# A table of elastic constant C44, Young's modulus and density for crystals of space group R3m

Here are the elastic constant C44, Young's modulus and density I calculated for 11 crystals of space group R3m, using PET-OMAD-S as implemented in UPET.

| crystal | C44 (GPa) | Young's modulus (GPa) | density (g/cm³) |
|---|---|---|---|
| SiGe9 | 36.7 | 101.78 | 5.0 |
| CdHgTeS | 9.5 | 34.86 | 6.7 |
| AgSbTeSe | 26.4 | 55.48 | 7.3 |
| GaBSbP | 44.2 | 133.52 | 5.1 |
| Ga7Sb4As3 | 27.7 | 76.90 | 5.5 |
| Ga4In3As7 | 25.6 | 75.93 | 5.4 |
| TiNbC | 28.3 | 140.57 | 6.3 |
| MgSe | 9.5 | 29.30 | 3.3 |
| MgSiGe | 28.9 | 85.71 | 3.5 |
| Al2Ga2InSb5 | 22.0 | 64.44 | 5.1 |
| Ga7Sb6As | 23.9 | 68.80 | 5.5 |

The elastic constant C44 follows the Young's modulus fairly well, in the sense that crystals whose Young's modulus is higher mostly have a higher elastic constant C44 too. TiNbC and SiGe9 go against the trend. With a Young's modulus of 140.57 GPa, TiNbC lies above SiGe9 at 101.78 GPa, while its elastic constant C44 is lower, at 28.3 GPa against 36.7 GPa.